Data on crystals that contain bromine: band gap and Poisson's ratio

Below are the band gap and Poisson's ratio of 12 crystals that contain bromine. All values come from PBEsol calculations run in VASP.

| crystal | structure | band gap (eV) | Poisson's ratio |
|---|---|---|---|
| K3LiBr4 | Pm-3m | 3.97 | 0.2770 |
| PbSbS2Br | C2/m | 1.14 | 0.2896 |
| La2BrCl5 | Pm | 3.78 | 0.2775 |
| Rb3KBr4 | Pm-3m | 4.22 | 0.2854 |
| CsGeI2Br | Cm | 0.66 | 0.2621 |
| CsRbSnBr6 | F-43m | 1.19 | 0.2712 |
| K2PtI2Br2 | Cmmm | 1.03 | 0.2659 |
| Sr3CaBr2N2 | Pm | 1.87 | 0.2503 |
| Rb3AgBr4 | Pm-3m | 1.41 | 0.3143 |
| Rb2PdBr6 | Fm-3m | 0.41 | 0.2858 |
| MgSn2Br6 | P-31m | 1.57 | 0.3524 |
| RbSr2AsBr2 | P-6m2 | 0.50 | 0.2709 |

Sorting the crystals by band gap reveals no clear pattern in the Poisson's ratio.